For 9 crystals that contain fluorine, the minimum direct gaps given below were obtained from HSE06 calculations performed in the unnamed code. Geometries were taken from a prior relaxation with PBE+D3(BJ). Unlike the other quantities, the mean atomic mass is obtained from the formula rather than from the calculations.

```
crystal,structure,mean atomic mass (u),minimum direct gap (eV)
HfBr2F2,Cmmm,75.26,3.83
MgHgH3F,Amm2,41.15,1.72
ZnHgH3F,Amm2,48.00,2.75
KYI2F2,R3m,69.97,1.45
CdHgH3F,Amm2,55.84,2.92
AuBiF4,Cmmm,80.32,2.14
Sc2Br3F3,R3,48.33,4.65
SnBr2F2,Cmmm,63.30,2.47
TiBr2F2,Cmmm,49.13,1.85
```

The mean atomic mass shows no systematic dependence on the minimum direct gap among these crystals. Sc2Br3F3 has the largest minimum direct gap in the table (4.65 eV), and KYI2F2 the smallest minimum direct gap (1.45 eV).

These calculations do not settle whether all the crystals considered can be made, and several exist only on paper.